### Lattice parameter a and band gap for crystals of space group P31m that contain boron

For 8 crystals of space group P31m that contain boron, the lattice parameter a and band gap were calculated in VASP 6.6.1 at the PBE level and are listed in the table.

```
crystal      a (Å)  band gap (eV)
B6P5N       5.3651          0.878
AlIn3B2N6   5.4704          0.767
Ti3Ta3Si2B  6.7971          0.000
Al3GaB2N6   5.1291          3.716
B6Sb2PN3    5.3882          0.000
AlB5P5N     5.5417          0.484
B6Sb5N      6.1411          0.358
Al3Ga2BN6   5.3160          3.227
```

The band gap and the lattice parameter a tend to move in opposite directions: where the band gap is larger, the lattice parameter a is usually smaller. The tendency does not hold for AlB5P5N and B6Sb2PN3. With a band gap of 0.484 eV against 0.000 eV, AlB5P5N still has a lattice parameter a of 5.5417 Å, which is larger than the 5.3882 Å of B6Sb2PN3.